## Computed values of Fermi velocity and density of states near the Fermi level for crystals of space group R-3m

For this report I calculated the Fermi velocity and density of states near the Fermi level of 7 crystals of space group R-3m with PBE, using FLEUR, and the results are collected in the table. Before these calculations, I had relaxed the crystal structures with PBEsol. The mean atomic mass in the table is not a result of my calculations. It follows directly from the formula of each crystal.

| crystal | mean Fermi velocity (×10⁵ m/s) | DOS within 0.2 eV of the Fermi level (states/eV per atom) | mean atomic mass (u) |
|---|---|---|---|
| ScNbC2 | 5.421 | 0.16 | 40 |
| NaNiO2 | 1.367 | 0.54 | 28 |
| PtRh | 4.351 | 1.68 | 149 |
| Ag | 12.987 | 0.27 | 108 |
| TiMo3 | 5.402 | 0.79 | 84 |
| MnW3 | 4.508 | 0.80 | 152 |
| Ag2PSe | 7.209 | 0.50 | 81 |

I found the highest density of states near the Fermi level for PtRh, at 1.68 states/eV per atom, while the lowest belongs to ScNbC2, at 0.16 states/eV per atom. There is a rough trend in the table. The crystals with a higher Fermi velocity usually have a lower density of states near the Fermi level. An example that breaks the pattern is MnW3 compared with NaNiO2. Its Fermi velocity (4.508 ×10⁵ m/s) is higher than that of NaNiO2 (1.367 ×10⁵ m/s), and still its density of states near the Fermi level (0.80 states/eV per atom) is higher than the 0.54 states/eV per atom of NaNiO2.